For 12 crystals that contain platinum, the densities of states near the Fermi level given here were calculated with LDA, using VASP 6.6.1. The crystal structures had been relaxed with PBE before these calculations. The mean atomic mass is taken from the formula of each crystal, not from the calculations.

| crystal | structure | mean atomic mass (u) | DOS within 0.2 eV of the Fermi level (states/eV per atom) |
|---|---|---|---|
| Pt2RhTe6 | C2/m | 139.85 | 0.253 |
| Co2NiCu4Pt | P4mm | 78.23 | 0.787 |
| PtWGe | P-62m | 150.52 | 0.698 |
| Cu5Pt3 | P2/m | 112.87 | 0.558 |
| Pt3Ir | P4/mmm | 194.37 | 1.713 |
| PtGe | Pnma | 133.86 | 0.262 |
| Zn3Ga3Pt4 | P2/m | 118.56 | 0.373 |
| TiPtSi2 | Pmn2_1 | 74.78 | 0.381 |
| Pd3Pt5 | I4/mmm | 161.83 | 1.914 |
| Ti2CuPt | P4/mmm | 88.59 | 1.278 |
| Pt2SiGe | P2_1/m | 122.72 | 0.265 |
| PtIrGe2 | Pmc2_1 | 133.14 | 0.168 |

Among these crystals, Pd3Pt5 has the highest density of states near the Fermi level, at 1.914 states/eV per atom, and PtIrGe2 the lowest, at 0.168 states/eV per atom. The mean atomic mass does not follow the density of states near the Fermi level in any clear way here. The 4 crystals that contain germanium have a mean density of states near the Fermi level of 0.348 states/eV per atom, and the others one of 0.907 states/eV per atom.